**The volume per atom, band gap and density of crystals of space group R-3c**

Calculated with PBE in the unnamed plane-wave code, the volume per atom, band gap and density of 9 crystals of space group R-3c are set out below.

```
crystal   volume per atom (Å³)  band gap (eV)  density (g/cm³)
LuAl7Au3                18.000          0.000             8.01
LaAl7Au3                18.822          0.000             7.37
LaFeO3                  11.764          0.000             6.85
Zr3O                    18.057          0.000             6.66
Y2O3                    14.778          4.513             5.07
AlGaO3                   9.528          2.871             5.04
In2S3                   22.931          0.253             4.72
Ga2S3                   18.725          0.300             4.18
Al2S3                   17.545          2.439             2.84
```

There is a general tendency for a higher density to be accompanied by a smaller band gap. One departure from the tendency involves Y2O3 and Ga2S3. Although Y2O3 has the higher density of the two, at 5.07 g/cm³ against 4.18 g/cm³, its band gap of 4.513 eV is larger than the 0.300 eV of Ga2S3. Taking the 3 crystals that contain sulfur separately gives a mean density of 3.91 g/cm³, while the remaining crystals average 6.50 g/cm³.